### Table of outward shift of the neighbours and density of states near the Fermi level for point defects in crystals that contain titanium

This table covers 14 point defects in crystals that contain titanium. For each crystal it gives outward shift of the neighbours and density of states near the Fermi level. The values come from r2SCAN calculations run in the unnamed code.

```json
[
  {"crystal": "ZrTiN2", "crystal structure": "R-3m", "defect": "Ti-on-Zr antisite, cell of 32 atoms", "mean outward shift of neighbours (Å)": -0.06, "DOS within 0.4 eV of the Fermi level (states/eV per atom)": 0.381},
  {"crystal": "TiWSiGe", "crystal structure": "Pmm2", "defect": "Ge-on-W antisite, cell of 32 atoms", "mean outward shift of neighbours (Å)": 0.03, "DOS within 0.4 eV of the Fermi level (states/eV per atom)": 0.431},
  {"crystal": "TiCuW", "crystal structure": "P3m1", "defect": "Cu-on-W antisite, cell of 27 atoms", "mean outward shift of neighbours (Å)": 0.01, "DOS within 0.4 eV of the Fermi level (states/eV per atom)": 1.018},
  {"crystal": "TiVGe4", "crystal structure": "F222", "defect": "Ti vacancy, cell of 35 atoms", "mean outward shift of neighbours (Å)": -0.07, "DOS within 0.4 eV of the Fermi level (states/eV per atom)": 0.427},
  {"crystal": "NaTiO2", "crystal structure": "R3m", "defect": "O vacancy (3-fold site), cell of 27 atoms", "mean outward shift of neighbours (Å)": -0.05, "DOS within 0.4 eV of the Fermi level (states/eV per atom)": 0.455},
  {"crystal": "HfTi4N5", "crystal structure": "R-3m", "defect": "Ti-on-Hf antisite, cell of 40 atoms", "mean outward shift of neighbours (Å)": -0.04, "DOS within 0.4 eV of the Fermi level (states/eV per atom)": 0.402},
  {"crystal": "TiNbSi4", "crystal structure": "Amm2", "defect": "Nb-on-Ti antisite, cell of 30 atoms", "mean outward shift of neighbours (Å)": 0.03, "DOS within 0.4 eV of the Fermi level (states/eV per atom)": 0.384},
  {"crystal": "TiAl5Co", "crystal structure": "P4/mmm", "defect": "Co-on-Al antisite (11-fold site), cell of 28 atoms", "mean outward shift of neighbours (Å)": -0.08, "DOS within 0.4 eV of the Fermi level (states/eV per atom)": 0.441},
  {"crystal": "TiCu", "crystal structure": "P4/mmm", "defect": "Ti-on-Cu antisite, cell of 32 atoms", "mean outward shift of neighbours (Å)": 0.06, "DOS within 0.4 eV of the Fermi level (states/eV per atom)": 1.168},
  {"crystal": "TiTaSi4", "crystal structure": "Amm2", "defect": "Ta-on-Ti antisite, cell of 30 atoms", "mean outward shift of neighbours (Å)": 0.03, "DOS within 0.4 eV of the Fermi level (states/eV per atom)": 0.394},
  {"crystal": "TiMo7N8", "crystal structure": "P3m1", "defect": "Ti-on-Mo antisite (site 1 of 3), cell of 32 atoms", "mean outward shift of neighbours (Å)": -0.02, "DOS within 0.4 eV of the Fermi level (states/eV per atom)": 0.431},
  {"crystal": "Ba3TiTa2O9", "crystal structure": "P-3m1", "defect": "Ti-on-Ta antisite, cell of 45 atoms", "mean outward shift of neighbours (Å)": 0.02, "DOS within 0.4 eV of the Fermi level (states/eV per atom)": 0.251},
  {"crystal": "ZrTi3Si8", "crystal structure": "Amm2", "defect": "Ti vacancy (site 2 of 2), cell of 35 atoms", "mean outward shift of neighbours (Å)": -0.09, "DOS within 0.4 eV of the Fermi level (states/eV per atom)": 0.252},
  {"crystal": "Ti5Nb", "crystal structure": "P6/mmm", "defect": "Nb-on-Ti antisite (11-fold site), cell of 36 atoms", "mean outward shift of neighbours (Å)": 0.02, "DOS within 0.4 eV of the Fermi level (states/eV per atom)": 1.144}
]
```

The largest outward shift of the neighbours in the table is that of the Ti-on-Cu antisite in TiCu, 0.06 Å. The smallest is that of the Ti vacancy in ZrTi3Si8, −0.09 Å. Knowing the outward shift of the neighbours of a crystal in this table says little about its density of states near the Fermi level.